This table holds the volume per atom and density of 11 crystals that contain gallium. The numbers come from BLYP calculations run in VASP 6.6.1. The mean atomic mass is taken from the formula. It is not a result of the calculations.

| crystal | structure | volume per atom (Å³) | density (g/cm³) | mean atomic mass (u) |
|---|---|---|---|---|
| GaGe | zinc blende | 26.35 | 4.49 | 71.18 |
| GaAs | wurtzite | 25.27 | 4.75 | 72.32 |
| Ga2CoS4 | I-4 | 22.53 | 3.44 | 46.66 |
| GaN | wurtzite | 12.21 | 5.69 | 41.87 |
| GaSb | zinc blende | 32.18 | 4.94 | 95.74 |
| GaP | zinc blende | 21.97 | 3.81 | 50.35 |
| GaF | zinc blende | 23.84 | 3.09 | 44.36 |
| GaAs | zinc blende | 25.22 | 4.76 | 72.32 |
| GaP | wurtzite | 21.97 | 3.81 | 50.35 |
| GaN | rock salt | 10.17 | 6.84 | 41.87 |
| GaN | zinc blende | 12.21 | 5.69 | 41.87 |

Crystals with a higher mean atomic mass tend to have a larger volume per atom as well. The trend is not strict. For GaP (zinc blende) the mean atomic mass is 50.35 u, for GaF it is 44.36 u. So GaP (zinc blende) has the higher mean atomic mass. But the volume per atom of GaP (zinc blende) (21.97 Å³) is smaller than that of GaF (23.84 Å³). The volume per atom is largest for GaSb (32.18 Å³) and smallest for GaN (rock salt) (10.17 Å³). Of the crystals listed, 3 contain nitrogen. Their volume per atom averages 11.53 Å³, against 24.92 Å³ for the others.